For 12 crystals that contain phosphorus we now have minimum direct gap and heat capacity at 300 K, calculated at the PBEsol level in VASP. They are all in the table.

| crystal | minimum direct gap (eV) | isobaric heat capacity at 300 K (J/(K·mol of atoms)) |
|---|---|---|
| Al6PN5 (P31m) | 3.1 | 16.64 |
| InB3P4 (I-42m) | 0.5 | 17.89 |
| Al2BP3 (Imm2) | 1.0 | 19.27 |
| AlPS4 (I-4) | 2.5 | 20.91 |
| Al3GaP4 (P-43m) | 1.5 | 20.96 |
| Al3SbP2 (P3m1) | 0.7 | 21.55 |
| Ga4AsP3 (P-4m2) | 1.4 | 22.28 |
| Al2InSbP2 (P3m1) | 0.5 | 22.40 |
| Ga2AsP (P-4m2) | 1.0 | 22.65 |
| In4AsP3 (P-43m) | 0.3 | 22.98 |
| Ga2InAs2P (I-4m2) | 0.4 | 23.14 |
| Na3P (P6_3/mmc) | 0.4 | 24.52 |

In most cases the crystal with the higher heat capacity at 300 K has the smaller minimum direct gap. Compare Ga4AsP3 with InB3P4: heat capacity at 300 K is 22.28 J/(K·mol of atoms) and 17.89 J/(K·mol of atoms), minimum direct gap is 1.4 eV and 0.5 eV. So Ga4AsP3 has the higher heat capacity at 300 K but the larger minimum direct gap. The minimum direct gap runs from 0.3 eV for In4AsP3 up to 3.1 eV for Al6PN5.